This table holds calculated lattice parameter a and density for 10 crystals with the antifluorite structure. The method is optB86b-vdW, and the program is VASP. The column with the mean atomic mass needs no calculation. The formula fixes it.

| crystal | mean atomic mass (u) | a (Å) | density (g/cm³) |
|---|---|---|---|
| Be2C | 10.01 | 4.34 | 2.45 |
| Ti2Ni | 51.48 | 5.80 | 5.26 |
| Si2Sn | 58.29 | 6.56 | 4.12 |
| Al2Pt | 83.01 | 5.92 | 7.96 |
| Rh2As | 93.58 | 5.71 | 10.02 |
| Rh2Sb | 109.19 | 6.00 | 10.05 |
| Ga2Pt | 111.51 | 5.96 | 10.47 |
| Ga2Au | 112.14 | 6.15 | 9.63 |
| In2Sn | 116.12 | 7.19 | 6.22 |
| In2Pt | 141.57 | 6.43 | 10.62 |

The lattice parameter a ranges from 4.34 Å for Be2C up to 7.19 Å for In2Sn. Crystals with a larger lattice parameter a mostly have a higher mean atomic mass too. Ga2Pt and Si2Sn are one counterexample. The lattice parameter a of Si2Sn (6.56 Å) is larger than that of Ga2Pt (5.96 Å), but the mean atomic mass of Si2Sn (58.29 u) is lower than that of Ga2Pt (111.51 u). Down one group of the periodic table: Al2Pt 5.92 Å, Ga2Pt 5.96 Å, In2Pt 6.43 Å. The lattice parameter a goes up at each step.